Calculations with PBE in VASP provided the surface energy and band gap of the 15 films with (11-20) faces collected in the following table.

| crystal | crystal structure | film | surface energy (J/m²) | band gap (eV) |
|---|---|---|---|---|
| NaBiF4(11-20) | R-3m | 4.1 Å | 0.21 | 4.4 |
| ZnHgS2(11-20) | P3m1 | 4.0 Å | 0.14 | 2.2 |
| CdHgTeS(11-20) | P3m1 | 4.5 Å | 0.07 | 1.8 |
| ZnHgO2(11-20) | P3m1 | 5.1 Å | 0.35 | 1.4 |
| ZnHgBiBr(11-20) | P3m1 | 4.7 Å | 0.04 | 1.3 |
| SrZn2Sb2(11-20) | P-3m1 | 4.6 Å | 0.37 | 1.3 |
| Ga2PN(11-20) | P3m1 | 7.1 Å | 0.30 | 1.0 |
| Sn5Se3S2(11-20) | R-3m | 8.4 Å | 0.15 | 0.9 |
| AlGaAsN(11-20) | R3m | 5.3 Å | 0.37 | 0.6 |
| GaAlN2(11-20) | R-3m | 8.9 Å | 2.22 | 0.4 |
| GaIn2Sb2As(11-20) | P3m1 | 6.7 Å | 0.40 | 0.4 |
| AlGaPN(11-20) | R3m | 8.7 Å | 0.27 | 0.3 |
| TaCu(11-20) | R-3m | 8.4 Å | 1.89 | 0.0 |
| Cd2SeS(11-20) | R-3m | 5.9 Å | 0.60 | 0.0 |
| Zr2CS(11-20) | P6_3/mmc | 3.4 Å | 1.72 | 0.0 |

Among the crystals in the table, GaAlN2(11-20) has the highest surface energy, at 2.22 J/m², and ZnHgBiBr(11-20) has the lowest surface energy, at 0.04 J/m². As a rule, though with some deviations, the crystals whose surface energy is higher are those whose band gap is smaller.

One deviation concerns NaBiF4(11-20) and ZnHgBiBr(11-20). The surface energy is higher for NaBiF4(11-20), at 0.21 J/m² against 0.04 J/m², but the band gap of NaBiF4(11-20), 4.4 eV, is larger than that of ZnHgBiBr(11-20), 1.3 eV. A comparison of averages gives a mean surface energy of 0.15 J/m² for the 4 crystals that contain mercury, against 0.77 J/m² for all other entries.